For each of 9 crystals of space group R-3m, elastic constant C12, volume per atom and elastic constant C33 are given. These were obtained with PET-OMat-S, run in UPET.

| crystal | C12 (GPa) | volume per atom (Å³) | C33 (GPa) |
|---|---|---|---|
| HfW4C5 | 214.58 | 10.885 | 486 |
| VAgP2 | 94.65 | 15.456 | 162 |
| NiCu2Ag | 108.04 | 13.115 | 220 |
| Mg3AlSi8 | 42.49 | 19.133 | 106 |
| In2CN | 94.77 | 13.567 | 243 |
| Li6LaSc | 19.91 | 22.923 | 29 |
| Al4Pb | 60.78 | 20.687 | 71 |
| PdRuSi4 | 136.50 | 15.659 | 180 |
| Ni4CuAuSn2 | 119.93 | 14.082 | 229 |

Of all entries, Li6LaSc has the largest volume per atom (22.923 Å³) and HfW4C5 the smallest (10.885 Å³). Where the volume per atom is larger, the elastic constant C33 is usually lower. The trend is not followed by In2CN and NiCu2Ag. The volume per atom of In2CN is larger (13.567 Å³, against 13.115 Å³ for NiCu2Ag), while the elastic constant C33 of In2CN, at 243 GPa, is higher than the 220 GPa of NiCu2Ag.